For 12 crystals that contain chlorine, we calculated the density and volume per atom with SevenNet-0+D3(BJ) in SevenNet 0.13.0, and the results are listed in the table. One column is not a result of the calculations at all: the mean atomic mass is given by the formula.

| crystal | structure | density (g/cm³) | mean atomic mass (u) | volume per atom (Å³) |
|---|---|---|---|---|
| K2BrCl | P4/mmm | 2.430 | 48.4 | 33.1 |
| CsCdCl3 | cubic perovskite | 3.968 | 70.3 | 29.4 |
| HfCl4 | P2/c | 4.005 | 64.1 | 26.6 |
| CaMgCd2Cl8 | P2_1/m | 3.181 | 47.7 | 24.9 |
| BeBrCl | Ima2 | 2.778 | 41.5 | 24.8 |
| MgB2Cl8 | P-3m1 | 2.017 | 30.0 | 24.7 |
| BaLiCl3 | cubic perovskite | 3.622 | 50.1 | 23.0 |
| BeCl2 | Ibam | 2.009 | 26.6 | 22.0 |
| Ca2Cl2O | Cmmm | 2.770 | 33.4 | 20.0 |
| NbSbN2Cl2 | R3m | 4.853 | 52.3 | 17.9 |
| KClO4 | F-43m | 2.192 | 23.1 | 17.5 |
| LiCl | rock salt | 2.183 | 21.2 | 16.1 |

As a rule, the crystals with a larger volume per atom also have a higher mean atomic mass, though the rule is not strict. A counterexample is BeBrCl, which has a larger volume per atom than NbSbN2Cl2 (24.8 Å³ against 17.9 Å³) and still a mean atomic mass that is lower (41.5 u against 52.3 u). The largest volume per atom in the table belongs to K2BrCl, at 33.1 Å³, and the smallest to LiCl, at 16.1 Å³.